Films that contain cobalt: calculated surface energy, density of states near the Fermi level and mean nearest-neighbour distance

Below are the calculated surface energy, density of states near the Fermi level and mean nearest-neighbour distance of 11 films that contain cobalt. All values come from LDA calculations in the unnamed code.

```
crystal           crystal structure    film  surface energy (J/m²)  DOS within 0.2 eV of the Fermi level (states/eV per atom)  mean nearest-neighbour distance (Å)
CoRe3(10-10)               P6_3/mmc   4.6 Å                   3.75                                                        1.1                                 2.52
CoPt(11-20)                    R-3m   5.3 Å                   2.57                                                        1.3                                 2.44
FeCo2Pt(010)                   C2/m   7.7 Å                   2.79                                                        1.2                                 2.40
LaCo2Ge(11-20)                 R-3m   8.1 Å                   1.64                                                        1.1                                 2.40
Al2CoNi(110)                 P4/mmm   5.9 Å                   2.17                                                        0.6                                 2.39
Co2Ni2Pd(110)                  I4mm   5.3 Å                   2.67                                                        1.4                                 2.39
Fe3CoNiPt(11-20)               P3m1   4.0 Å                   2.52                                                        1.0                                 2.36
CoGe(100)                      C2/m  16.9 Å                   2.17                                                        0.6                                 2.33
TiCoNiSi6(100)                 I4mm   7.2 Å                   1.75                                                        0.4                                 2.31
Fe3CoB2(110)                   Fmm2   5.3 Å                   3.45                                                        0.9                                 2.02
Co3Pd2PtO6(100)                C2/m  12.7 Å                   2.47                                                        0.4                                 1.84
```

As a tendency, the mean nearest-neighbour distance is larger for the crystals with a higher density of states near the Fermi level. Co2Ni2Pd(110) does not follow this tendency: its density of states near the Fermi level is higher than that of CoRe3(10-10) (1.4 states/eV per atom compared with 1.1 states/eV per atom), yet its mean nearest-neighbour distance is smaller (2.39 Å compared with 2.52 Å).